The table lists minimum direct gap and mean nearest-neighbour distance for 13 single layers. All values were obtained from PBEsol calculations in GPAW.

```
crystal     minimum direct gap (eV)  mean nearest-neighbour distance (Å)
ZnCdCl4                       4.135                               2.4847
ZnGeSn2O4                     2.510                               2.0107
HfSnN2Cl2                     2.412                               2.3089
PtAsF                         2.045                               2.3322
ZnSnS2                        1.805                               2.4168
ZnAl2O4                       1.673                               1.8014
WMoSe3S                       1.541                               2.4547
NbSeSI2                       1.426                               2.5333
ScInSb2S6                     1.367                               2.5593
AlGaIn2Se6                    1.117                               2.4837
GaBiTeSe2                     0.749                               2.7452
InSb3Te6                      0.718                               2.9642
ZrHfTiSe6                     0.588                               2.5862
```

The data show a tendency for mean nearest-neighbour distance to be smaller where minimum direct gap is larger. An exception is ZnCdCl4, whose minimum direct gap of 4.135 eV exceeds that of ZnAl2O4 (1.673 eV), yet whose mean nearest-neighbour distance (2.4847 Å) is larger than that of ZnAl2O4 (1.8014 Å). We find the smallest mean nearest-neighbour distance for ZnAl2O4, 1.8014 Å, and the largest for InSb3Te6, 2.9642 Å.